Crystals of space group P-6m2: calculated density and volume per atom

For 10 crystals of space group P-6m2, the table reports density and volume per atom as obtained from calculations with PBEsol. These calculations were carried out in ABINIT.

| crystal | density (g/cm³) | volume per atom (Å³) |
|---|---|---|
| LiMg7 | 1.67 | 22.04 |
| Mg3ZnS4 | 2.71 | 20.42 |
| MgSnO2 | 4.70 | 15.46 |
| Mg3ZnO4 | 3.78 | 11.11 |
| Mg3ZnSe4 | 3.97 | 23.77 |
| TiAl2Ag | 5.42 | 16.05 |
| TaNb3N4 | 10.25 | 10.44 |
| ZrNbN2 | 7.96 | 11.06 |
| Zr2TaSbN4 | 8.99 | 12.50 |
| Ti6ZnSn | 5.89 | 16.60 |

In most cases, a larger volume per atom goes with a lower density. Ti6ZnSn runs against this tendency when compared with Mg3ZnO4. Its volume per atom is larger, with 16.60 Å³ as opposed to 11.11 Å³. Its density, however, is higher, with 5.89 g/cm³ as opposed to 3.78 g/cm³. Ti6ZnSn has the larger volume per atom, yet it is the denser of the two. Its atoms are heavier on average, at 59 u against 25 u for Mg3ZnO4. This accounts for the difference, since density is mean atomic mass over volume per atom. Crystals that contain nitrogen number 3 in this table. Their mean density is 9.07 g/cm³, compared with 4.02 g/cm³ for the others. With 11.11 Å³ and 11.06 Å³, the volumes per atom of Mg3ZnO4 and ZrNbN2 are close. Their densities of 3.78 g/cm³ and 7.96 g/cm³ are not. Moving one element down its group gives the series Mg3ZnO4 3.78 g/cm³, Mg3ZnS4 2.71 g/cm³, Mg3ZnSe4 3.97 g/cm³. The density rises at some steps and falls at others.